**Calculated Young's modulus, basal-plane lattice thermal conductivity at 300 K, Poisson's ratio and bulk modulus of crystals of three elements**

This table covers 15 crystals of three elements. For each, it gives the Young's modulus, basal-plane lattice thermal conductivity at 300 K, Poisson's ratio and bulk modulus, calculated with PBEsol in VASP 6.6.1.

| crystal | structure | Young's modulus (GPa) | basal-plane lattice thermal conductivity at 300 K (W/(m K)) | Poisson's ratio | bulk modulus (GPa) |
|---|---|---|---|---|---|
| KLaS2 | R-3m | 60 | 4 | 0.25 | 40.5 |
| Sr2CaO3 | P-3m1 | 158 | 7 | 0.24 | 99.6 |
| ZnBeS2 | P6_3mc | 114 | 32 | 0.28 | 85.7 |
| GaAlP2 | I-42d | 124 | 40 | 0.26 | 85.9 |
| KYTe2 | R-3m | 46 | 3 | 0.25 | 30.1 |
| Y2SO2 | P-3m1 | 177 | 17 | 0.27 | 127.6 |
| CsLaTe2 | R-3m | 37 | 2 | 0.27 | 26.6 |
| ScAlAs2 | P3m1 | 35 | 6 | 0.41 | 62.6 |
| YInN2 | P-4m2 | 92 | 46 | 0.38 | 122.9 |
| YCuO2 | R-3m | 98 | 15 | 0.37 | 127.5 |
| NaYSe2 | R-3m | 66 | 5 | 0.24 | 41.5 |
| SrZn2P2 | P-3m1 | 110 | 10 | 0.24 | 70.9 |
| BeHgS2 | P3m1 | 77 | 3 | 0.32 | 69.9 |
| Ga5Sb3P2 | R3m | 91 | 17 | 0.25 | 60.6 |
| AlIn2Sb3 | I-4m2 | 60 | 11 | 0.29 | 46.3 |

- In most cases, a higher bulk modulus goes with a higher basal-plane lattice thermal conductivity at 300 K.
- Sr2CaO3 and Ga5Sb3P2 go against this trend. The bulk modulus of Sr2CaO3 is higher (99.6 GPa against 60.6 GPa). Yet its basal-plane lattice thermal conductivity at 300 K is lower: 7 W/(m K) against 17 W/(m K).
- Another exception involves YCuO2 and ZnBeS2. YCuO2 has the higher bulk modulus, with 127.5 GPa compared with 85.7 GPa for ZnBeS2. Even so, its basal-plane lattice thermal conductivity at 300 K of 15 W/(m K) is lower than the 32 W/(m K) of ZnBeS2.
- The basal-plane lattice thermal conductivity at 300 K is highest for YInN2, at 46 W/(m K), and lowest for CsLaTe2, at 2 W/(m K).